## Density of states near the Fermi level and Fermi velocity for a set of crystals of space group P4mm

For 8 crystals of space group P4mm, the table gives the density of states near the Fermi level and Fermi velocity as calculated with PBE. The calculations were run in SIESTA 5.4.2. The crystal structures were relaxed beforehand with a different method, PBEsol. The mean atomic mass column does not come from the calculations but from the chemical formula.

| crystal | mean atomic mass (u) | DOS within 0.2 eV of the Fermi level (states/eV per atom) | mean Fermi velocity (×10⁵ m/s) |
|---|---|---|---|
| NiPdSi2 | 55.3 | 0.286 | 6.403 |
| AlGaCoPd | 65.5 | 0.439 | 5.464 |
| TiVMnRu | 63.7 | 0.294 | 4.309 |
| NbPtIrRu | 145.3 | 0.735 | 4.029 |
| Ta2CuRu | 131.6 | 0.480 | 3.985 |
| CoNiPdPt | 104.8 | 1.103 | 3.390 |
| Ti2CuRu | 65.1 | 0.913 | 2.789 |
| TiVMnCo | 53.2 | 0.822 | 2.359 |

On the whole, the density of states near the Fermi level tends to be lower where the Fermi velocity is higher. Compare CoNiPdPt and TiVMnCo: the Fermi velocity is higher for CoNiPdPt (3.390 ×10⁵ m/s, against 2.359 ×10⁵ m/s), but the density of states near the Fermi level is higher (1.103 states/eV per atom, against 0.822 states/eV per atom). The lowest Fermi velocity belongs to TiVMnCo, at 2.359 ×10⁵ m/s. The highest belongs to NiPdSi2, at 6.403 ×10⁵ m/s. The 3 crystals that contain palladium have a mean Fermi velocity of 5.086 ×10⁵ m/s, the others one of 3.494 ×10⁵ m/s.